This table holds calculated elastic constant C11 and lattice parameter a for 10 crystals of space group R3 that contain iridium. The calculations used PET-OMat-S and were run in UPET.

| crystal | C11 (GPa) | a (Å) |
|---|---|---|
| MnCrIr6Si8 | 249.9 | 6.7666 |
| Al4Pt3Ir | 288.9 | 6.9318 |
| FeIr3Sn4 | 221.2 | 7.3434 |
| Co3IrSi4 | 342.9 | 6.3983 |
| PtIr3Sn4 | 218.3 | 7.0596 |
| NiIr3Si4 | 332.7 | 6.6504 |
| Ni3IrSi4 | 251.5 | 6.4905 |
| Li2IrMoO6 | 270.5 | 5.1203 |
| Co3IrSi3Ge | 309.4 | 6.4459 |
| CrIr3Si4 | 239.8 | 6.7779 |

Of the crystals in the table, FeIr3Sn4 has the largest lattice parameter a, at 7.3434 Å, and Li2IrMoO6 has the smallest lattice parameter a, at 5.1203 Å. The elastic constant C11 and the lattice parameter a tend to move in opposite directions in this set. An exception to this is NiIr3Si4. Its elastic constant C11 (332.7 GPa) is higher than that of Li2IrMoO6 (270.5 GPa), yet its lattice parameter a (6.6504 Å) is larger than the 5.1203 Å of Li2IrMoO6.